## Maximum zone-centre phonon frequency without LO shift, mean nearest-neighbour distance, formation energy and Young's modulus of crystals that contain antimony

Calculated with PET-OMat-S+D3(BJ) in UPET, the maximum zone-centre phonon frequency without LO shift, mean nearest-neighbour distance, formation energy and Young's modulus of 11 crystals that contain antimony are listed here.

```
crystal,structure,"max. phonon at Γ, no LO shift (cm⁻¹)",mean nearest-neighbour distance (Å),formation energy (eV/atom),Young's modulus (GPa)
Al2SbAs,R3m,364,2.51,-0.197,80.9
Al2InSb2As,Cm,343,2.57,-0.124,68.4
ScSbSe3,Pnma,254,2.68,-0.961,69.6
ScSb3Te4Se2,R3m,244,2.90,-0.426,49.6
SbAsSe3,Pnma,238,2.56,-0.178,30.7
Ga2In2Sb3As,Cm,229,2.61,-0.087,61.9
Sb4Te5S,Pm,218,2.90,-0.150,46.5
BiSbSe3,C2/m,193,2.85,-0.338,50.4
BiSb3Te3Se3,R3m,188,2.95,-0.214,47.8
In3Sb3Te5Se4,Cm,180,2.85,-0.273,41.9
Sb2Te3,R-3m,161,3.03,-0.128,38.0
```

Of all entries, Al2SbAs has the highest Young's modulus (80.9 GPa) and SbAsSe3 the lowest (30.7 GPa). Crystals with a higher maximum zone-centre phonon frequency without LO shift mostly have a higher Young's modulus as well. SbAsSe3 and BiSb3Te3Se3 go against this tendency. The maximum zone-centre phonon frequency without LO shift of SbAsSe3 is 238 cm⁻¹ and that of BiSb3Te3Se3 is 188 cm⁻¹, but the Young's modulus of SbAsSe3, 30.7 GPa, is lower than that of BiSb3Te3Se3, 47.8 GPa. Young's modulus values of 49.6 GPa for ScSb3Te4Se2 and 61.9 GPa for Ga2In2Sb3As give another exception: the Young's modulus of ScSb3Te4Se2 is lower, although its maximum zone-centre phonon frequency without LO shift is higher (244 cm⁻¹ against 229 cm⁻¹). Mean Young's modulus: 44.8 GPa for the 5 crystals that contain tellurium, 60.3 GPa for the others.

Not all of these crystals are necessarily possible to make, which these calculations cannot show, and some exist only on paper.